Films that contain selenium: band gap, surface energy, ionisation energy and electron affinity

For 18 films that contain selenium we calculated the band gap, surface energy, ionisation energy and electron affinity with PBEsol in Quantum ESPRESSO, and the table collects those values.

```
crystal             crystal structure    film  band gap (eV)  surface energy (J/m²)  ionisation energy (eV)  electron affinity (eV)
BeSe(110)                 zinc blende   5.4 Å            1.7                  0.669                   6.103                     4.4
SnPb4Se3S2(11-20)                R-3m   6.4 Å            0.2                  0.556                   4.145                     4.0
In4CdP4Se(11-20)                  R3m   4.2 Å            1.7                  0.507                   5.417                     3.7
Mg4TeSe3(010)                      Cm   6.5 Å            2.6                  0.438                   5.941                     3.3
ZnSe2(110)                       Pa-3   8.8 Å            0.9                  0.420                   5.187                     4.3
Zn4CdSe4S(100)                   Imm2   8.0 Å            1.8                  0.408                   5.776                     3.9
Sb4Te5Se(010)                    C2/m   8.5 Å            0.6                  0.397                   4.765                     4.2
MgZn3Se2S2(11-20)                P3m1   7.8 Å            2.4                  0.376                   5.973                     3.6
MgCd4Se5(100)                   I-4m2   8.6 Å            1.5                  0.363                   5.788                     4.3
Zn2TeSe(11-20)                    R3m   6.2 Å            1.6                  0.357                   5.402                     3.8
Pb5Se3S2(100)                  I4/mmm   8.5 Å            1.0                  0.348                   4.623                     3.6
Cd4HgSe4S(11-20)                  R3m   8.6 Å            1.2                  0.303                   5.638                     4.5
GeSnSeS(11-20)                    R3m   8.0 Å            0.7                  0.272                   4.706                     4.0
PbSe(001)                   rock salt  15.3 Å            0.6                  0.263                   4.442                     3.9
SnPbSe2(11-20)                   R-3m   4.3 Å            1.2                  0.253                   4.669                     3.5
Sn5Se4S(11-20)                   R-3m   4.2 Å            1.2                  0.231                   4.819                     3.6
Pb5SeS4(010)                     Immm   5.9 Å            1.4                  0.177                   4.354                     3.0
Cd2Hg2Te3Se(11-20)               P3m1   4.5 Å            1.8                  0.162                   5.389                     3.6
```

If you sort by ionisation energy, you'll see that the band gap mostly goes up along with it, so a higher ionisation energy tends to come with a larger band gap. Against the trend, ZnSe2(110) has a higher ionisation energy than Pb5SeS4(010), 5.187 eV against 4.354 eV, and a band gap that is smaller, 0.9 eV against 1.4 eV.

Likewise for MgCd4Se5(100) and Cd2Hg2Te3Se(11-20): MgCd4Se5(100) comes with the higher ionisation energy (5.788 eV versus 5.389 eV), and still the band gap of MgCd4Se5(100) is smaller than that of Cd2Hg2Te3Se(11-20), 1.5 eV as opposed to 1.8 eV. Among these crystals, Mg4TeSe3(010) has the largest band gap, 2.6 eV, while SnPb4Se3S2(11-20) has the smallest, 0.2 eV.